Point defects in crystals that contain gallium compared by gap between filled and empty levels and defect formation energy

For 8 point defects in crystals that contain gallium, the table gives the gap between filled and empty levels and defect formation energy as calculated with PBEsol in VASP 6.6.1.

| crystal | crystal structure | defect | gap between filled and empty levels (eV) | defect formation energy (eV) |
|---|---|---|---|---|
| AlGa2P3 | P3m1 | Al-on-Ga antisite (site 3 of 4), cell of 48 atoms | 1.427 | −0.33 |
| Ga4AsN3 | P-43m | As vacancy, cell of 31 atoms | 0.000 | 0.78 |
| AlGaPN | P3m1 | P vacancy, cell of 35 atoms | 0.000 | 1.53 |
| Ga2InAsP2 | Imm2 | P vacancy, cell of 29 atoms | 0.000 | 2.98 |
| Ga5AsP4 | Cm | As-on-P antisite (site 3 of 4), cell of 30 atoms | 1.381 | 0.21 |
| GaIn2P3 | Imm2 | In-on-Ga antisite, cell of 30 atoms | 0.853 | 0.40 |
| Al2Ga3Sb3As2 | Imm2 | Ga-on-Al antisite, cell of 30 atoms | 0.190 | 0.03 |
| Ga3As2P | Imm2 | P interstitial, cell of 31 atoms | 0.000 | 2.96 |

In most cases, the crystal with the larger gap between filled and empty levels has the lower defect formation energy. Compared with the Ga-on-Al antisite in Al2Ga3Sb3As2, the As-on-P antisite in Ga5AsP4 has a larger gap between filled and empty levels (1.381 eV against 0.190 eV) but a higher defect formation energy (0.21 eV against 0.03 eV), contrary to the trend.